The table below lists Debye temperature, minimum optical phonon frequency and maximum zone-centre phonon frequency without LO shift for 12 crystals that contain niobium. These are calculated values, obtained with PET-OMat-S using UPET 0.3.1.

\begin{tabular}{lrrr}
\hline
crystal & elastic Debye temperature (K) & min. optical phonon at Γ (cm⁻¹) & max. phonon at Γ, no LO shift (cm⁻¹) \\
\hline
Nb2Co3Ni (P6\_3/mmc) & 413 & -44 & 354.6 \\
Nb8AlNi2Si (P422) & 415 & 105 & 462.0 \\
NbVIr2O8 (Pmmm) & 483 & -49 & 733.8 \\
ScNbGa2 (P4/mmm) & 383 & 117 & 239.3 \\
HfNbN2 (Pmmn) & 557 & 131 & 641.0 \\
Nb2MnCo3 (P6\_3/mmc) & 472 & 83 & 357.2 \\
Nb2GeS (Imm2) & 429 & 136 & 340.5 \\
Nb15In (Pm-3m) & 192 & 88 & 219.4 \\
Nb3AsP2 (Cc) & 491 & 130 & 374.4 \\
YNbC2 (R-3m) & 644 & 135 & 646.1 \\
TiNb4Ru5 (P4/mmm) & 336 & -37 & 274.5 \\
HfNbN (P4/nmm) & 411 & 117 & 524.5 \\
\hline
\end{tabular}

In most cases, a crystal whose maximum zone-centre phonon frequency without LO shift is higher also has a Debye temperature that is higher. HfNbN goes against this. Its maximum zone-centre phonon frequency without LO shift is higher than that of Nb2MnCo3 (524.5 cm⁻¹ against 357.2 cm⁻¹), yet its Debye temperature is lower (411 K against 472 K). YNbC2 has the highest Debye temperature, at 644 K, while Nb15In has the lowest, at 192 K. Any negative phonon frequency in the table corresponds to an imaginary frequency, which means this form of the structure is not stable.